**A table of crystals of three elements with their elastic constant C12 and Fermi velocity**

The following table gives the calculated elastic constant C12 and Fermi velocity for each of 8 crystals of three elements. All values were obtained with LDA in GPAW 26.7.0.

| crystal | C12 (GPa) | mean Fermi velocity (×10⁵ m/s) |
|---|---|---|
| Cd2AgAu (Heusler) | 125.26 | 14.839 |
| V2CO (R-3m) | 205.13 | 4.164 |
| HfAlCu2 (Heusler) | 136.07 | 7.733 |
| LiPbBi (half-Heusler) | 34.05 | 5.246 |
| ZrZnAg2 (Heusler) | 133.21 | 5.933 |
| NbAlCu2 (Heusler) | 165.76 | 3.038 |
| VSiGe (I4mm) | 153.55 | 4.910 |
| TiTaNb2 (Heusler) | 150.07 | 4.286 |

In most cases, the crystals whose elastic constant C12 is higher are those whose Fermi velocity is lower. Consider, as a counterexample, HfAlCu2 and LiPbBi. The elastic constant C12 is 136.07 GPa for HfAlCu2 and 34.05 GPa for LiPbBi, whereas the Fermi velocity is 7.733 ×10⁵ m/s and 5.246 ×10⁵ m/s, so the Fermi velocity of HfAlCu2 is higher despite its higher elastic constant C12.